Calculated Poisson's ratio, lattice parameter b, transverse speed of sound and longitudinal speed of sound for crystals of space group P1 that contain arsenic

Using MACE 0.3.16 with MACE-MPA-0, Poisson's ratio, lattice parameter b, transverse speed of sound and longitudinal speed of sound were calculated for 6 crystals of space group P1 that contain arsenic. The table gives the results.

```
crystal        Poisson's ratio  b (Å)  transverse speed of sound (km/s)  longitudinal speed of sound (km/s)
Al2Ga4As3P3               0.29   6.88                               3.1                               5.722
Al2Ga4As5P                0.30   6.97                               2.8                               5.272
Ga6In2SbAsP6              0.28   8.11                               2.8                               5.078
Ga2In4As3P3               0.31   7.27                               2.4                               4.510
BaSrCd2As4O14             0.30   7.37                               2.3                               4.352
MgGeSbAs                  0.39   7.71                               1.5                               3.494
```

Crystals with a higher longitudinal speed of sound mostly have a smaller lattice parameter b, though not in every case. Ga6In2SbAsP6 and BaSrCd2As4O14 go against this: Ga6In2SbAsP6 has the higher longitudinal speed of sound (5.078 km/s against 4.352 km/s), yet its lattice parameter b is larger, 8.11 Å against 7.37 Å. Of all entries, Ga6In2SbAsP6 has the largest lattice parameter b (8.11 Å) and Al2Ga4As3P3 the smallest (6.88 Å).